## Ionisation energy, electron affinity and band gap for a set of films that contain aluminium

For 7 films that contain aluminium, the ionisation energy, electron affinity and band gap were calculated with r2SCAN, using VASP, and are collected in the table below. Before these calculations, the structures had been relaxed with PBEsol.

```
crystal          crystal structure                    film  ionisation energy (eV)  electron affinity (eV)  band gap (eV)
NbAlO4(100)                   C2/m                  17.4 Å                    8.01                    4.38           3.62
Al2S3(0001)                   R-3c                  10.9 Å                    7.34                    5.58           1.76
AlP(110)                         –  10 Å, P at the surface                    6.01                    4.70           1.31
Al4AsP3(11-20)                 R3m                   9.8 Å                    5.85                    4.66           1.19
Al2BiAs(11-20)                 R3m                   8.5 Å                    4.89                    4.00           0.88
AlGa3As2P2(010)                 Cm                   5.9 Å                    5.49                    4.96           0.52
CaAlAs(11-20)                 P3m1                   7.9 Å                    3.34                    2.86           0.49
```

No crystal in the table has a band gap above that of NbAlO4(100), which is 3.62 eV, and none has one below that of CaAlAs(11-20), which is 0.49 eV. As a tendency, a higher ionisation energy goes with a larger band gap. A few crystals may depart from it. An exception can be seen in AlGa3As2P2(010) and Al2BiAs(11-20). With an ionisation energy of 5.49 eV against 4.89 eV, AlGa3As2P2(010) has the higher ionisation energy, and still its band gap is smaller: 0.52 eV against 0.88 eV for Al2BiAs(11-20).